## A table of volume per atom and density for crystals that contain nickel

Using SevenNet with SevenNet-0, I calculated the volume per atom and density of 16 crystals that contain nickel, and these are the values. I list the mean atomic mass for reference. It comes from the formula, not from the calculations.

| crystal | structure | mean atomic mass (u) | volume per atom (Å³) | density (g/cm³) |
|---|---|---|---|---|
| FeCoNi2B2 | Fmm2 | 42.30 | 8.82 | 7.962 |
| Ni2P | P-62m | 49.45 | 11.10 | 7.395 |
| FeNi2Cu | P2/m | 59.19 | 11.22 | 8.758 |
| Co6Ni5Ru3 | P3m1 | 67.88 | 11.68 | 9.646 |
| Al4CoNi3 | P4/mmm | 42.87 | 11.92 | 5.970 |
| CoNi3Si4 | Pm | 43.42 | 12.08 | 5.966 |
| MnNiGe | P6_3/mmc | 62.09 | 12.59 | 8.191 |
| NiRh | WC type | 80.80 | 12.71 | 10.554 |
| Co2NiSi6 | I4/mmm | 38.34 | 12.99 | 4.901 |
| CoNiIr2Si4 | Pm | 76.80 | 13.15 | 9.699 |
| Hf3Ni2Si3 | Cmcm | 92.14 | 15.31 | 9.995 |
| NbNiSi | P4_2/mmc | 59.89 | 15.53 | 6.404 |
| YTiCoNi | Pmc2_1 | 63.60 | 16.82 | 6.277 |
| SrCaNi4As4 | C2/m | 66.22 | 17.24 | 6.377 |
| YHfCoNi | Pmc2_1 | 96.26 | 17.91 | 8.926 |
| In8NiAg3 | P422 | 108.41 | 22.30 | 8.072 |

Broadly, the mean atomic mass rises with the density across the table, though not in every case. Compared with YTiCoNi, FeCoNi2B2 has a higher density (7.962 g/cm³ against 6.277 g/cm³) and still a mean atomic mass that is lower (42.30 u against 63.60 u). More room per atom explains why YTiCoNi is less dense than FeCoNi2B2. Its volume per atom of 16.82 Å³, against 8.82 Å³, more than makes up for its heavier atoms. The highest density I found is that of NiRh (10.554 g/cm³). The lowest density is that of Co2NiSi6 (4.901 g/cm³). MnNiGe and In8NiAg3 have nearly the same density (8.191 g/cm³ and 8.072 g/cm³) but clearly different mean atomic masses (62.09 u and 108.41 u).